The table below gives electron affinity and minimum direct gap for 19 sheets that contain sulfur. All values were obtained from optB88-vdW calculations carried out in CP2K 2026.2. The geometries were taken from a preceding relaxation with PBE+D3(BJ).

```
crystal                   form  electron affinity (eV)  minimum direct gap (eV)
TiSn2S6               2 layers                     6.2                     0.91
TiWMoS6           single layer                     6.0                     0.32
HfTiS4                2 layers                     6.0                     0.38
ZrHfS4                2 layers                     5.7                     1.09
ZrHfSn2S8             2 layers                     5.6                     1.52
ZrHf2S6           single layer                     5.6                     1.30
BiSbS3            single layer                     5.4                     1.40
Hf3SeS5               2 layers                     5.4                     1.15
Hf2Se3S               3 layers                     5.3                     0.65
MoTeS                 2 layers                     5.2                     1.42
InS         parallel, S over S                     5.1                     1.49
PtSn2Se2S4        single layer                     5.0                     1.70
PtS2                  2 layers                     4.9                     1.23
In3Se2S           single layer                     4.7                     1.71
BiSbTe2S          single layer                     4.4                     1.22
WMo2S6            single layer                     4.2                     1.82
W2MoS6            single layer                     4.1                     1.86
WS2               single layer                     4.0                     1.93
WMo2Se4S2         single layer                     4.0                     1.63
```

The largest minimum direct gap in the table belongs to WS2 (1.93 eV), and the smallest to TiWMoS6 (0.32 eV). A larger minimum direct gap is mostly accompanied by a smaller electron affinity in this set, though not in every case. ZrHfSn2S8 runs against this trend. Its minimum direct gap is larger than that of BiSbTe2S (1.52 eV against 1.22 eV), yet its electron affinity is larger (5.6 eV against 4.4 eV). The 3 crystals that contain titanium have a mean minimum direct gap of 0.54 eV, the others one of 1.45 eV.